We report the mean nearest-neighbour distance and formation energy of 16 crystals of space group R3m that contain sulfur, calculated at the LDA level with SIESTA 5.4.2.

```
crystal     mean nearest-neighbour distance (Å)  formation energy (eV/atom)
SnPb4Te4S                                 3.112                       −0.42
PbBi2Te2S2                                2.927                       −0.16
PbSb2Te2S2                                2.903                       −0.14
CdSnTeS                                   2.836                       −0.42
Ge4SnTe4S                                 2.828                       −0.20
GeSnTeS                                   2.805                       −0.34
InBi2SbS6                                 2.708                       −0.51
Hg5TeSe2S2                                2.599                       −0.23
Cd5TeSe2S2                                2.571                       −0.52
Hg5Se2S3                                  2.559                       −0.30
InCdAsS                                   2.548                       −0.45
Zn5TeSe2S2                                2.386                       −0.59
Zn4CdSe2S3                                2.357                       −0.70
NiPtS2                                    2.220                       −0.45
NiS                                       2.194                       −0.63
NaHS                                      1.761                       −0.86
```

In broad terms, the mean nearest-neighbour distance tends to be larger where the formation energy is higher. One exception is Ge4SnTe4S relative to SnPb4Te4S. The formation energy is −0.20 eV/atom for Ge4SnTe4S and −0.42 eV/atom for SnPb4Te4S, but the mean nearest-neighbour distance of Ge4SnTe4S, 2.828 Å, is smaller than the 3.112 Å of SnPb4Te4S.

A mean formation energy of −0.24 eV/atom is obtained for the 3 crystals that contain lead, as opposed to −0.48 eV/atom for the rest of the set. A monotonic increase in the formation energy is found for Zn5TeSe2S2 −0.59 eV/atom, Cd5TeSe2S2 −0.52 eV/atom, Hg5TeSe2S2 −0.23 eV/atom, whose members differ by one element from the same group. Of the crystals considered, PbSb2Te2S2 has the highest formation energy, at −0.14 eV/atom, whereas NaHS has the lowest, at −0.86 eV/atom.